## Computed volume per atom and formation energy of selected crystals that contain germanium

We computed the volume per atom and formation energy of 15 crystals that contain germanium with r2SCAN in the unnamed code. The values are listed below.

| crystal | volume per atom (Å³) | formation energy (eV/atom) |
|---|---|---|
| Si2GeSn5 (I-42m) | 29.470 | 0.1005 |
| Sr3GeSe (P3m1) | 34.925 | -1.0377 |
| Pt4Si3Ge5 (P-43m) | 17.334 | -0.3053 |
| Si5Ge2SnC4 (P3m1) | 14.386 | 0.3092 |
| Co4Si3Ge (P2_1) | 10.882 | -0.3589 |
| ZrSi3Ge5Pb (Imm2) | 24.675 | 0.2069 |
| GaRu3Ge2 (P6_3/mmc) | 16.633 | 0.0233 |
| TiWSi2Ge2 (F222) | 14.608 | -0.2207 |
| RhGe (P2_13) | 14.759 | -0.4918 |
| TiGe2 (P6/mmm) | 16.352 | -0.0350 |
| GeSnTeSe (R3m) | 28.236 | -0.2145 |
| Cs4GeSnI12 (R-3m) | 45.087 | -1.1604 |
| TiVGe (I4/mmm) | 14.972 | -0.6383 |
| Si5Ge5Sn2 (P3m1) | 23.512 | 0.0816 |
| ZnGeN2 (Pna2_1) | 11.346 | -0.3345 |

The volume per atom ranges from 10.882 Å³ for Co4Si3Ge to 45.087 Å³ for Cs4GeSnI12. Knowing the formation energy of a crystal in this set tells one little about its volume per atom.

Not all of these crystals are necessarily possible to make. Calculations like these cannot settle that, and some are known only on paper.